Maximum shift of a host atom and defect formation energy, point defects in crystals that contain copper

The table lists maximum shift of a host atom and defect formation energy for 12 point defects in crystals that contain copper. All values are calculated with MACE-MPA-0 in MACE 0.3.16.

| crystal | crystal structure | defect | max. shift of a host atom (Å) | defect formation energy (eV) |
|---|---|---|---|---|
| Cu | fcc | Cu vacancy, cell of 26 atoms | 0.02 | 1.065 |
| NiCu3 | Cmmm | Cu vacancy (next to 10 Cu and 2 Ni), cell of 31 atoms | 0.04 | 1.111 |
| NaCu4S4 | P-3m1 | Cu vacancy (4-fold site), cell of 35 atoms | 0.06 | 0.824 |
| AlNiCu | P3m1 | Al-on-Ni antisite, cell of 27 atoms | 0.08 | -0.344 |
| TaAlCu | Amm2 | Ta vacancy (next to 5 Al, 7 Cu and 4 Ta), cell of 35 atoms | 0.12 | 2.839 |
| Cu3Pt | Cu3Au type | O interstitial, cell of 33 atoms | 0.15 | 0.169 |
| GaInCu2O4 | P-3m1 | H interstitial, cell of 33 atoms | 0.16 | 0.469 |
| Ba2YCu3O8 | P4/mmm | O vacancy (site 3 of 3), cell of 27 atoms | 0.19 | -0.133 |
| Al4Cu3 | C2/m | Al vacancy (next to 7 Al and 5 Cu), cell of 34 atoms | 0.24 | 0.326 |
| LaCuSeO | P4/nmm | La vacancy, cell of 31 atoms | 0.25 | 7.810 |
| InCuO2 | P6_3/mmc | Cu interstitial, cell of 33 atoms | 0.30 | 1.766 |
| Al4CoCu | P4/mmm | Co-on-Al antisite, cell of 24 atoms | 0.56 | 0.137 |

Defect formation energy shows no clear dependence on maximum shift of a host atom among these crystals. The La vacancy in LaCuSeO tops the table in defect formation energy with 7.810 eV, and the Al-on-Ni antisite in AlNiCu comes last with -0.344 eV. Each defect is neutral, and its energy counts atoms as exchanged with the pure elements.